### Point defects in crystals that contain oxygen: maximum shift of a host atom, outward shift of the neighbours and defect formation energy

Listed: maximum shift of a host atom, outward shift of the neighbours and defect formation energy of 9 point defects in crystals that contain oxygen, computed with SevenNet-l3i5 in SevenNet 0.13.0.

| crystal | crystal structure | defect | max. shift of a host atom (Å) | mean outward shift of neighbours (Å) | defect formation energy (eV) |
|---|---|---|---|---|---|
| ZrHf2TaO8 | Amm2 | O vacancy (site 2 of 6), cell of 23 atoms | 0.3 | −0.317 | 4.191 |
| BiSbAs2O10 | P-1 | O vacancy (site 2 of 5), cell of 27 atoms | 0.3 | −0.169 | 1.633 |
| Al3InO6 | R3 | Al-on-In antisite, cell of 40 atoms | 0.2 | −0.165 | −3.503 |
| BaSrNb2O6 | P4/mmm | O vacancy (6-fold site), cell of 29 atoms | 0.1 | −0.045 | 5.912 |
| KNa2AuO2 | Pnnm | O vacancy, cell of 23 atoms | 0.4 | −0.025 | 3.328 |
| CaSc2CO2 | I4/mmm | O vacancy, cell of 29 atoms | 0.1 | 0.095 | 6.698 |
| BaZrO3 | cubic perovskite | Ba vacancy, cell of 39 atoms | 0.1 | 0.127 | 7.503 |
| Li2Al3AgO6 | C2/m | Li-on-Al antisite (site 1 of 2), cell of 36 atoms | 0.4 | 0.155 | 4.273 |
| Al2GaInO6 | Cm | Al vacancy (6-fold site), cell of 29 atoms | 0.5 | 0.308 | 11.702 |

A tendency is seen: as the defect formation energy rises, the outward shift of the neighbours mostly rises with it. The trend is not followed by the O vacancy in ZrHf2TaO8 and the Al-on-In antisite in Al3InO6. The defect formation energy of the O vacancy in ZrHf2TaO8 is higher (4.191 eV, against −3.503 eV for the Al-on-In antisite in Al3InO6), while the outward shift of the neighbours of the O vacancy in ZrHf2TaO8, at −0.317 Å, is smaller than the −0.165 Å of the Al-on-In antisite in Al3InO6. Defect energies are for neutral defects, with atoms exchanged with the pure elements.